### Data set on films that contain potassium, with minimum direct gap, electron affinity and ionisation energy

PBE calculations in SIESTA gave the minimum direct gap, electron affinity and ionisation energy listed here for 9 films that contain potassium. The structures used here came from an earlier relaxation with PBEsol.

```
crystal         crystal structure    film  minimum direct gap (eV)  electron affinity (eV)  ionisation energy (eV)
KClO4(001)                   Pnma  10.9 Å                    5.794                    1.44                     7.2
K5Br2Cl3(100)                Immm   9.0 Å                    4.538                    0.94                     5.5
KLaHf2O6(100)               I-42m   5.7 Å                    3.910                    1.09                     5.0
K2PtH4(100)                I4/mmm   8.5 Å                    2.807                    2.00                     4.7
KAgSiO3(001)                 C2/c   7.5 Å                    2.482                    2.65                     5.0
KNa2SbS4(001)               I-42m   7.8 Å                    2.444                    3.54                     6.0
K4ZnP2(11-20)                R-3m   5.6 Å                    1.016                    0.42                     1.4
K2BiSbTe4(010)               C2/m  11.2 Å                    0.949                    3.18                     4.1
KMo3Te3(0001)              P6_3/m   9.1 Å                    0.217                    3.97                     4.2
```

In minimum direct gap, the table spanned 0.217 eV (KMo3Te3(0001)) to 5.794 eV (KClO4(001)). Where the minimum direct gap was larger, the ionisation energy was mostly higher too. The comparison of KLaHf2O6(100) with KNa2SbS4(001) ran the other way. With 3.910 eV against 2.444 eV, KLaHf2O6(100) had the larger minimum direct gap, yet its ionisation energy of 5.0 eV was lower than the 6.0 eV of KNa2SbS4(001). Averaged over the 3 crystals that contain oxygen, the minimum direct gap was 4.062 eV. For the rest it was 1.995 eV.